Point defects in crystals that contain oxygen: gap between filled and empty levels and distance to the site's neighbours

The table below lists the gap between filled and empty levels and distance to the site's neighbours of 15 point defects in crystals that contain oxygen. I calculated all values with r2SCAN+SOC in the unnamed plane-wave code.

| crystal | crystal structure | defect | gap between filled and empty levels (eV) | mean distance to neighbours (Å) |
|---|---|---|---|---|
| SnO2 | Pbcn | H-doped, cell of 24 atoms | 0.00 | 2.1665 |
| Ga4InCu3O8 | Pmm2 | Pb-doped, cell of 32 atoms | 0.00 | 2.1990 |
| ZnSnO3 | R-3 | 7.14% Ta | 0.00 | 2.0058 |
| WO3 | P4/ncc | 12.5% In | 0.00 | 2.0599 |
| ZnGeO3 | R3c | In-doped, cell of 40 atoms | 0.00 | 2.1170 |
| Al2O3 | R-3c | 16.7% Br | 0.00 | 2.6922 |
| Bi2SeO2 | I4/mmm | 25% Ga | 0.74 | 1.8998 |
| ZnO | wurtzite | Se-doped, cell of 36 atoms | 0.96 | 2.2537 |
| Ta2O5 | Pmmn | 6.25% V | 1.97 | 1.9211 |
| BaTiO3 | P4mm | 12.5% Sr | 2.24 | 2.8027 |
| In2Si2O7 | C2/m | Sb-doped, cell of 55 atoms | 2.47 | 2.2799 |
| CaGe2O5 | P-1 | 5% Se | 2.80 | 2.3511 |
| AlGa3O6 | R3 | In-doped, cell of 40 atoms | 3.77 | 2.1212 |
| BaY2O4 | spinel | Ca-doped, cell of 56 atoms | 3.96 | 2.3203 |
| CaLi2SiO4 | I-42m | Ge-doped, cell of 32 atoms | 5.78 | 1.7531 |

Sorting the table by gap between filled and empty levels does not bring the distance to the site's neighbours values into any recognizable order.